### Crystals of space group C2/m and their entropy at 298 K, bulk modulus, transverse speed of sound and Poisson's ratio

This table lists entropy at 298 K, bulk modulus, transverse speed of sound and Poisson's ratio for 9 crystals of space group C2/m, all calculated with PBEsol in VASP.

```
crystal	entropy at 298 K (J/(K·mol of atoms))	bulk modulus (GPa)	transverse speed of sound (km/s)	Poisson's ratio
ScAlN2	13.41	183.9	4.77	0.3055
Na2LiCo3O6	14.96	154.2	4.24	0.2526
TiO2	16.95	194.3	4.14	0.3514
Al2GaCu3O6	17.91	176.9	3.68	0.3146
NbAs2	28.52	139.3	3.59	0.2159
Al2Cu3RhO6	17.58	182.0	3.43	0.3306
Na2LiY3S6	30.25	49.3	3.09	0.2344
Ba3SrLi4P4	32.02	44.0	2.93	0.2045
Mg3Sb2	37.84	45.4	2.17	0.3153
```

Crystals with a higher bulk modulus mostly have a lower entropy at 298 K. Al2Cu3RhO6 and Na2LiCo3O6 don't follow the trend. The bulk modulus of Al2Cu3RhO6 is 182.0 GPa, that of Na2LiCo3O6 154.2 GPa, yet Al2Cu3RhO6 has the higher entropy at 298 K: 17.58 J/(K·mol of atoms) against 14.96 J/(K·mol of atoms). Take the 4 crystals that contain oxygen: mean bulk modulus 176.8 GPa. The others: mean bulk modulus 92.4 GPa.